Here the calculated distance to the site's neighbours and change in volume per atom are shown for 9 silver-doped crystals. The values come from HSE06 calculations carried out in the unnamed code.

| crystal | crystal structure | defect | mean distance to neighbours (Å) | change in volume (%) |
|---|---|---|---|---|
| Ge | diamond | Ag-doped, cell of 32 atoms | 2.51 | 0.9 |
| Nb3Au2 | I4/mmm | Ag-doped, cell of 25 atoms | 3.03 | 0.0 |
| CdCu2GeS4 | Pmn2_1 | Ag-doped, cell of 32 atoms | 2.54 | −0.6 |
| ZnTe | wurtzite | Ag-doped, cell of 36 atoms | 2.75 | 0.4 |
| Bi | R-3m | Ag-doped, cell of 32 atoms | 3.19 | −2.2 |
| Si3N4 | P31c | Ag-doped, cell of 56 atoms | 2.03 | 1.6 |
| BiFeO3 | R3c | Ag-doped, cell of 40 atoms | 2.15 | 1.5 |
| MgPd2Pt5 | I4/mmm | Ag-doped, cell of 32 atoms | 2.81 | 0.5 |
| Cu2ZnSnSe4 | I-4 | Ag-doped, cell of 32 atoms | 2.59 | −1.0 |

The largest distance to the site's neighbours in the table belongs to Ag-doped Bi (3.19 Å), and the smallest to Ag-doped Si3N4 (2.03 Å). As a general tendency, the distance to the site's neighbours and the change in volume per atom move in opposite directions: crystals whose distance to the site's neighbours is larger usually have a smaller change in volume per atom. This does not hold for Ag-doped MgPd2Pt5 and Ag-doped CdCu2GeS4. Although Ag-doped MgPd2Pt5 has the larger distance to the site's neighbours of the two (2.81 Å against 2.54 Å), its change in volume per atom is larger, at 0.5 % against −0.6 %. The comparison of Ag-doped Nb3Au2 with Ag-doped Cu2ZnSnSe4 gives a further exception. Although Ag-doped Nb3Au2 reaches a larger distance to the site's neighbours of 3.03 Å, compared with 2.59 Å for Ag-doped Cu2ZnSnSe4, its change in volume per atom (0.0 %) is larger than that of Ag-doped Cu2ZnSnSe4 (−1.0 %).